Below are effective electron mass, mean nearest-neighbour distance and minimum direct gap for 9 crystals of space group Pmn2_1. The values were computed with LDA, using VASP 6.6.1.

| crystal | electron mass (mₑ) | mean nearest-neighbour distance (Å) | minimum direct gap (eV) |
|---|---|---|---|
| WSnO5 | 0.6 | 1.878 | 1.01 |
| HfWO5 | 0.6 | 1.885 | 0.75 |
| TaNbO5 | 0.5 | 1.886 | 2.57 |
| ZrWO5 | 0.6 | 1.889 | 1.06 |
| IrPS | 0.4 | 2.234 | 1.56 |
| IrAsS | 0.5 | 2.348 | 1.43 |
| SiGe2 | 0.3 | 2.389 | 0.45 |
| IrSbS | 0.5 | 2.440 | 0.86 |
| Al2SbAs | 0.3 | 2.494 | 0.79 |

Mean nearest-neighbour distance and effective electron mass tend to move in opposite directions: where mean nearest-neighbour distance is larger, effective electron mass is mostly smaller. The tendency does not hold for IrSbS and IrPS. Although the mean nearest-neighbour distance of IrSbS (2.440 Å) is larger than that of IrPS (2.234 Å), its effective electron mass (0.5 mₑ) is larger than that of IrPS (0.4 mₑ). Mean nearest-neighbour distance increases at every step down the group in the series IrPS 2.234 Å, IrAsS 2.348 Å, IrSbS 2.440 Å.